Maximum atomic spin moment and density of states near the Fermi level of crystals of space group P6_3/mmc from calculation

Calculations with PBEsol+SOC in VASP 6.6.1 supplied the maximum atomic spin moment and density of states near the Fermi level shown here for 12 crystals of space group P6_3/mmc. Prior to these calculations, PBEsol was used to relax the structures. Values of mean atomic mass follow from the formula alone.

| crystal | mean atomic mass (u) | max. spin moment of an atom (μB) | DOS within 0.2 eV of the Fermi level (states/eV per atom) |
|---|---|---|---|
| CrNiGe | 61 | 1.73 | 0.78 |
| Fe3Sn | 72 | 2.21 | 0.66 |
| TiAg3 | 93 | 0.63 | 1.05 |
| MnNiGe | 62 | 2.58 | 0.67 |
| GaFe3 | 59 | 2.14 | 0.76 |
| Mn3Sn | 71 | 1.66 | 1.05 |
| MnCoGe | 62 | 2.49 | 0.79 |
| Mn3Ga | 59 | 1.04 | 1.50 |
| CrCoGe | 61 | 1.72 | 1.02 |
| InNi3 | 73 | 0.16 | 1.15 |
| MnCrGe | 60 | 1.08 | 1.32 |
| MnNiSi | 47 | 2.27 | 0.60 |

In general, a higher density of states near the Fermi level goes with a smaller maximum atomic spin moment in this table. Consider MnNiGe and MnNiSi. Although the density of states near the Fermi level of MnNiGe is higher (0.67 states/eV per atom against 0.60 states/eV per atom), its maximum atomic spin moment is larger: 2.58 μB against 2.27 μB. Among all entries, Mn3Ga shows the highest density of states near the Fermi level (1.50 states/eV per atom) and MnNiSi the lowest (0.60 states/eV per atom).